**Calculated formation energy, density of states near the Fermi level, density and volume per atom of crystals that contain niobium**

For 13 crystals that contain niobium, I calculated the formation energy, density of states near the Fermi level, density and volume per atom with PBE in CP2K. The results are in the table below.

| crystal | structure | formation energy (eV/atom) | DOS within 0.2 eV of the Fermi level (states/eV per atom) | density (g/cm³) | volume per atom (Å³) |
|---|---|---|---|---|---|
| Hf2NbCN2 | P3m1 | -1.462 | 0.29 | 11.74 | 11.5 |
| ZrHfTaNb2N5 | Imm2 | -1.383 | 0.38 | 10.50 | 11.2 |
| NbWGe4 | P4/mmm | -0.065 | 0.32 | 9.74 | 16.1 |
| HfTiNb2N4 | Pmm2 | -1.490 | 0.44 | 9.10 | 10.7 |
| Nb3CoPd2Ge3 | Amm2 | -0.383 | 0.82 | 9.07 | 15.6 |
| HfNb4C2N3 | R3m | -1.012 | 0.40 | 9.05 | 11.3 |
| TiNbCo2 | P4/mmm | -0.234 | 0.76 | 7.90 | 13.6 |
| NbV | Cmmm | 0.077 | 1.59 | 7.46 | 16.0 |
| Zr2NbN3 | P-3m1 | -1.547 | 0.38 | 7.45 | 11.8 |
| NbMo3Si3Ge | Pm | -0.232 | 0.51 | 7.12 | 15.7 |
| ZrNbC2 | P4/mmm | -0.752 | 0.32 | 7.08 | 12.2 |
| TiNbSi2 | Pmm2 | -0.445 | 0.60 | 5.32 | 15.4 |
| Ti3NbSi3Ge | Pm | -0.463 | 0.61 | 5.29 | 15.4 |

In the table, NbWGe4 has the largest volume per atom and HfTiNb2N4 the smallest volume per atom, with values of 16.1 Å³ and 10.7 Å³ respectively. Crystals with a larger volume per atom tend, on the whole, to have a higher formation energy as well.

An exception can be seen in Zr2NbN3, whose volume per atom (11.8 Å³) is larger than that of ZrHfTaNb2N5 (11.2 Å³), while its formation energy (-1.547 eV/atom) is lower than that of ZrHfTaNb2N5 (-1.383 eV/atom). Taking separately the 5 crystals that contain nitrogen, I find a mean volume per atom of 11.3 Å³, compared with 15.0 Å³ for the other crystals.